The band gaps of crystals of space group R3m

None of the values in this table are measured. The band gaps of these 8 crystals of space group R3m come from r2SCAN calculations carried out in VASP. Keep in mind that the structures were not relaxed with the same method: the relaxation was done with PBEsol. The mean atomic mass in the table is not a calculated result. It follows directly from the chemical formula.

```
crystal     band gap (eV)  mean atomic mass (u)
Si3SnO8              3.92                 27.58
LiAgCl2              2.77                 46.43
Cs4SnTe3S            1.76                118.36
Al7BP8               1.26                 27.97
AlIn4As5             0.46                 86.09
Sc2GaPt8Sb           0.00                153.50
Si3Ge5Sn2            0.00                 68.48
HgPbTeSe             0.00                153.59
```

In most cases, going to a crystal with a larger band gap brings a lower mean atomic mass. The tendency does not hold everywhere. Take Cs4SnTe3S and Si3Ge5Sn2: Cs4SnTe3S has the larger band gap, 1.76 eV against 0.00 eV, but its mean atomic mass of 118.36 u is higher than the 68.48 u of Si3Ge5Sn2.